The table covers 15 crystals that contain indium. Its columns give the effective electron mass, band gap and volume per atom. Every value comes from a calculation with LAK in VASP.

| crystal | electron mass (mₑ) | band gap (eV) | volume per atom (Å³) |
|---|---|---|---|
| La2ScInO6 (Fm-3m) | 0.740 | 3.053 | 14.156 |
| ScInN2 (P3m1) | 0.232 | 1.956 | 15.467 |
| LuScIn2N4 (Cm) | 0.184 | 1.875 | 12.877 |
| Al2InAs3 (P3m1) | 0.105 | 1.546 | 25.563 |
| Al2InAsP2 (P3m1) | 0.373 | 1.453 | 23.552 |
| YGaIn4N6 (P3) | 0.155 | 1.227 | 15.697 |
| GaIn2BN4 (Pm) | 0.163 | 1.158 | 12.167 |
| Y6ScInN8 (R-3m) | 0.376 | 1.009 | 14.356 |
| AlIn2N3 (P3m1) | 0.137 | 0.938 | 14.251 |
| GaIn3N4 (R-3m) | 0.107 | 0.870 | 12.130 |
| GaIn2BP4 (Pm) | 0.226 | 0.829 | 21.091 |
| AlGaInAs3 (P3m1) | 0.069 | 0.792 | 25.766 |
| In2BN3 (P3m1) | 0.107 | 0.614 | 12.916 |
| In3BN4 (R-3m) | 0.114 | 0.595 | 11.161 |
| In4SbAsP2 (P-42m) | 0.035 | 0.342 | 29.973 |

For In4SbAsP2, the volume per atom is 29.973 Å³. No other crystal here reaches that. At the other end stands In3BN4, with 11.161 Å³. The table shows no clear relation between the volume per atom and the effective electron mass. Of the crystals listed, 4 contain arsenic. Their volume per atom averages 26.213 Å³, against 14.206 Å³ for the others.

Calculations of this kind do not show whether all these crystals can be made. Some exist only on paper.